Calculations with SevenNet-l3i5+D3(BJ) in SevenNet gave the minimum optical phonon frequency, maximum zone-centre phonon frequency without LO shift and volume per atom of 7 crystals of space group R-3m, which are collected in the table below. The mean atomic mass given in the table was not a result of the calculations but followed from the chemical formula.

```
crystal   min. optical phonon at Γ (cm⁻¹)  max. phonon at Γ, no LO shift (cm⁻¹)  volume per atom (Å³)  mean atomic mass (u)
LiN3                                  130                               2270.36                10.883                 12.24
InCuO2                                120                                636.17                13.848                 52.59
Li3AgCl4                               51                                404.27                17.279                 33.81
RbNaI2O8                               46                                838.09                17.476                 40.85
CsNaI2O8                               43                                837.09                18.571                 44.81
KNaI2O8                                39                                842.03                16.884                 36.99
Bi8Se9                                 15                                172.18                28.898                140.15
```

- Of the crystals in the table, Bi8Se9 had the largest volume per atom, at 28.898 Å³, and LiN3 the smallest, at 10.883 Å³.
- A smaller volume per atom was usually found in the crystals whose minimum optical phonon frequency was higher.
- One exception was RbNaI2O8, whose minimum optical phonon frequency of 46 cm⁻¹ was higher than the 39 cm⁻¹ of KNaI2O8, while its volume per atom, 17.476 Å³, was larger than that of KNaI2O8, 16.884 Å³.
- Along the series KNaI2O8 16.884 Å³, RbNaI2O8 17.476 Å³, CsNaI2O8 18.571 Å³, where one element was exchanged for its heavier neighbour in the group, the volume per atom rose throughout.

Whether every one of these crystals could be synthesised was not addressed by the calculations. Some were known only as hypothetical structures.